### Computed Fermi velocity and volume per atom of crystals of space group R-3m that contain silver

Here you find 9 crystals of space group R-3m that contain silver. For each of them, the Fermi velocity and volume per atom were calculated with PBE in VASP 6.6.1, and the table shows the results. Measured volumes are usually slightly smaller than those from PBE, and measured densities are correspondingly slightly higher.

<table>
<tr><th>crystal</th><th>mean Fermi velocity (×10⁵ m/s)</th><th>volume per atom (Å³)</th></tr>
<tr><td>AgPd</td><td>6.37</td><td>16.400</td></tr>
<tr><td>InAg2</td><td>11.03</td><td>20.114</td></tr>
<tr><td>In2Ag</td><td>10.84</td><td>23.776</td></tr>
<tr><td>Ag2PSe</td><td>6.75</td><td>19.350</td></tr>
<tr><td>Ag</td><td>13.33</td><td>17.834</td></tr>
<tr><td>AlAgTe2</td><td>5.15</td><td>25.057</td></tr>
<tr><td>Ag2SeS</td><td>6.59</td><td>19.649</td></tr>
<tr><td>Al3Ag</td><td>10.05</td><td>16.787</td></tr>
<tr><td>LiAg</td><td>10.14</td><td>16.634</td></tr>
</table>

No clear connection between the volume per atom and the Fermi velocity can be seen in this table. Compare AgPd and LiAg. Their volume per atom is almost equal, at 16.400 Å³ and 16.634 Å³, while the Fermi velocity is 6.37 ×10⁵ m/s for AgPd and 10.14 ×10⁵ m/s for LiAg. Of all crystals in the table, AlAgTe2 has the largest volume per atom (25.057 Å³), and AgPd has the smallest volume per atom (16.400 Å³).